Maximum gap near the Fermi level, change in volume per atom and maximum atomic spin moment of point defects in crystals that contain zinc

Below are the maximum gap near the Fermi level, change in volume per atom and maximum atomic spin moment of 12 point defects in crystals that contain zinc. Each value was computed with r2SCAN in VASP.

```
crystal     crystal structure                      defect  max. gap near the Fermi level (eV)  change in volume (%)  max. spin moment of an atom (μB)
MgZnO2                     Cm                    11.1% Cu                               1.134                  -0.1                               0.7
ZnIn2S4                   I-4                      10% Sn                               1.375                   1.0                               0.2
MgZnSn4O10               Amm2                        5% N                               1.502                   0.6                               0.6
ZrZnF6                  Fm-3m                     16.7% O                               5.314                   1.4                               0.8
Zn2CdO3                    Cm                    12.5% Mn                               0.257                   0.9                               4.4
Zn6WTeN8                   Pm                     6.25% C                               0.895                   0.6                               0.3
ZnMoO4                   P2/c  Ag-doped, cell of 24 atoms                               1.234                   3.5                               0.5
Sr2ZnN2                I4/mmm  Bi-doped, cell of 25 atoms                               0.558                  -0.8                               0.3
Mg3ZnO4                  C2/m  Cu-doped, cell of 32 atoms                               2.280                  -0.2                               0.7
Mg3ZnSi4N8                 P1                     6.25% O                               2.784                   1.3                               0.2
MgZn3O4                  P3m1  Cu-doped, cell of 32 atoms                               0.529                  -0.1                               0.7
Cu2ZnSnSe4                I-4  Cr-doped, cell of 32 atoms                               0.315                   1.5                               4.0
```

In this set of crystals, change in volume per atom and maximum gap near the Fermi level appear to be unrelated.